For 14 crystals of space group C2/m, the band gap and effective hole mass were calculated with r2SCAN+D3(BJ) using VASP 6.6.1 and are given below. The mean atomic mass requires no calculation, as the formula determines it.

```
crystal     band gap (eV)  mean atomic mass (u)  hole mass (mₑ)
GaB3N4               1.91                 19.77             0.8
ZrMo2O8              3.32                 37.37             2.2
YCl3                 5.08                 48.81             1.5
ZrSn3Se2S6           0.76                 66.47             0.6
Pt2Sn3S10            1.56                 71.13             1.4
TeCl                 1.04                 81.53             1.8
ZrHf2Se2S4           1.07                 81.60             0.7
MoTeSe               0.91                100.84             1.2
ZrHf2Se6             0.72                102.45             0.5
Hf4TiSe10            0.34                103.44             0.2
TeBr                 0.96                103.75             1.6
TeI                  0.93                127.25             1.1
Bi2TeSeS             0.60                131.32             0.3
Bi6Te7Se2            0.75                153.67             0.2
```

A larger effective hole mass mostly goes with a larger band gap. Compared with GaB3N4, TeBr has a larger effective hole mass, 1.6 mₑ against 0.8 mₑ, and nevertheless a smaller band gap, 0.96 eV against 1.91 eV.

Another counterexample involves MoTeSe and ZrHf2Se2S4. Although MoTeSe has the larger effective hole mass of the two (1.2 mₑ against 0.7 mₑ), its band gap of 0.91 eV is smaller than the value of 1.07 eV for ZrHf2Se2S4. The effective hole mass drops steadily as one element descends its group: TeCl 1.8 mₑ, TeBr 1.6 mₑ, TeI 1.1 mₑ.